Density of states near the Fermi level, density and volume per atom of crystals of space group Imm2

This table covers 9 crystals of space group Imm2. For each crystal it gives density of states near the Fermi level, density and volume per atom. The values come from PBEsol calculations run in VASP.

```
crystal       DOS within 0.2 eV of the Fermi level (states/eV per atom)  density (g/cm³)  volume per atom (Å³)
Ta3NbN4                                                           0.049           13.736                10.454
ZrHfCr2W2                                                         0.541           12.627                16.250
Hf2SeS                                                            0.074           10.991                17.677
HfNbVN3                                                           0.430            9.828                10.260
Zr2Hf2NbC3N2                                                      0.275            9.780                11.823
TiTaSiC3                                                          0.268            8.234                 9.846
V4Co4N                                                            1.170            7.780                10.754
La2AlInSiGe                                                       0.274            6.066                23.738
Zn4SnO5                                                           0.033            5.891                12.973
```

No clear tendency links the volume per atom to the density in these data. Density is the mean atomic mass divided by the volume per atom. With mass in u and volume in Å³, multiplying the quotient by 1.6605 gives g/cm³. Of the crystals in the table, 4 contain nitrogen. Their mean volume per atom is 10.823 Å³. For the rest the mean is 16.097 Å³.